For 16 crystals that contain titanium, the mean nearest-neighbour distance, basal-plane product of resistivity and mean free path and Drude plasma energy were calculated at the PBEsol level using the unnamed plane-wave code. The results are collected in the following table.

| crystal | mean nearest-neighbour distance (Å) | basal-plane product of resistivity and mean free path (×10⁻¹⁶ Ω m²) | Drude plasma energy (eV) |
|---|---|---|---|
| Ti2RuMo (P4/mmm) | 2.662 | 6.221 | 6.7 |
| Ti2CuW (P4/mmm) | 2.678 | 7.819 | 4.8 |
| Ti3Cu2Mo (P4/mmm) | 2.638 | 7.831 | 4.2 |
| Ti3Ru2Mo (P4/mmm) | 2.654 | 7.903 | 5.6 |
| TiVSi (P4/nmm) | 2.456 | 9.574 | 3.8 |
| TiAl2Cu (P3m1) | 2.658 | 10.614 | 3.8 |
| TiNbAl2 (I4/mmm) | 2.792 | 10.956 | 4.7 |
| TiTaSi2 (R-3m) | 2.522 | 11.125 | 4.4 |
| Ti2Mo (P-3m1) | 2.666 | 11.400 | 4.8 |
| LiTiSe2 (P-3m1) | 2.592 | 11.664 | 3.6 |
| Ti2TaC3 (P-3m1) | 2.168 | 12.542 | 5.2 |
| TiAl3Ni2 (P-3m1) | 2.489 | 13.834 | 4.3 |
| Ti2InN (R3m) | 2.296 | 15.191 | 3.2 |
| TiSiC (I-4m2) | 1.936 | 15.848 | 2.9 |
| TiMoGe (P3m1) | 2.598 | 16.239 | 3.4 |
| Ti3AlRu2 (P4/mmm) | 2.640 | 17.343 | 2.8 |

The Drude plasma energy and the basal-plane product of resistivity and mean free path tend to run in opposite directions: where the Drude plasma energy is higher, the basal-plane product of resistivity and mean free path is usually smaller. The trend does not hold for every pair. Ti2TaC3 has the higher Drude plasma energy (5.2 eV against 4.2 eV), yet its basal-plane product of resistivity and mean free path is larger than that of Ti3Cu2Mo (12.542 ×10⁻¹⁶ Ω m² against 7.831 ×10⁻¹⁶ Ω m²). A further exception is Ti2Mo. Its Drude plasma energy is higher than that of TiVSi (4.8 eV against 3.8 eV), yet its basal-plane product of resistivity and mean free path is larger (11.400 ×10⁻¹⁶ Ω m² against 9.574 ×10⁻¹⁶ Ω m²).